**Status of the change in volume per atom, maximum gap near the Fermi level and substitution energy calculations for point defects in crystals that contain strontium**

In this round I calculated change in volume per atom, maximum gap near the Fermi level and substitution energy for 6 point defects in crystals that contain strontium using VASP 6.6.1 with PBEsol, and I list the values here.

| crystal | crystal structure | defect | change in volume (%) | max. gap near the Fermi level (eV) | substitution energy (eV) |
|---|---|---|---|---|---|
| SrMg2Sb2 | P-3m1 | Ag-doped, cell of 30 atoms | -0.8 | 0.8 | 1.290 |
| SrSnO3 | Imma | Bi-doped, cell of 30 atoms | 3.1 | 1.1 | 2.686 |
| SrSc2O4 | Cmcm | Bi-doped, cell of 42 atoms | 2.6 | 2.0 | 6.515 |
| SrTiO3 | cubic perovskite | Sb-doped, cell of 35 atoms | 1.7 | 2.3 | 5.997 |
| SrZn2P2 | P-3m1 | Ge-doped, cell of 30 atoms | 0.8 | 0.5 | 1.573 |
| Sr2ZrSnO6 | I4/m | Ba-doped, cell of 30 atoms | 1.2 | 4.1 | 0.211 |

I see a general tendency for a higher substitution energy to go with a larger change in volume per atom. The trend fails for Ag-doped SrMg2Sb2 and Ba-doped Sr2ZrSnO6. Ag-doped SrMg2Sb2 leads in substitution energy, 1.290 eV to 0.211 eV, and yet its change in volume per atom of -0.8 % is smaller than the 1.2 % of Ba-doped Sr2ZrSnO6.